**Results for crystals that contain lead: band gaps**

We calculated the band gaps of 11 crystals that contain lead with PBEsol in SIESTA and give the results in the table. The crystal structures were relaxed beforehand with r2SCAN, a different method from the one used for these values. The mean atomic mass is read off the formula, so it does not depend on the calculations.

| crystal | structure | mean atomic mass (u) | band gap (eV) |
|---|---|---|---|
| Y2Pd2Pb | P4/mbm | 119.6 | 0.0 |
| AgAuPb3 | C2 | 185.3 | 0.0 |
| ScPbBiTe4 | I-4m2 | 138.8 | 0.0 |
| TiTaPb2O6 | Fm-3m | 73.9 | 0.0 |
| InPbBiTe4 | I-4m2 | 148.8 | 0.0 |
| PbSe | rock salt | 143.1 | 0.4 |
| MgPbSeS | P-6m2 | 85.6 | 0.8 |
| LaTaPb2O6 | Fm-3m | 83.0 | 1.6 |
| ZrAl2PbO6 | P4/mmm | 44.8 | 1.7 |
| HfAl2PbO6 | P4/mmm | 53.6 | 2.1 |
| ZrTiPb2O6 | P4/mmm | 64.9 | 2.2 |

- In most cases a crystal whose band gap is larger than another's has a mean atomic mass that is lower.
- PbSe and TiTaPb2O6 go the other way. Although the band gap of PbSe is larger (0.4 eV versus 0.0 eV), its mean atomic mass of 143.1 u is higher than the 73.9 u found for TiTaPb2O6.
- ZrTiPb2O6 and ZrAl2PbO6 also go against the trend. ZrTiPb2O6 has the larger band gap (2.2 eV against 1.7 eV), yet its mean atomic mass is higher (64.9 u against 44.8 u).
- The mean band gap is 1.5 eV for the 5 crystals that contain oxygen and 0.2 eV for those that do not.

Compared with measurement, band gaps from PBEsol are usually too small. A calculation of this type cannot show that a crystal can be made. Several of the crystals here are so far only on paper.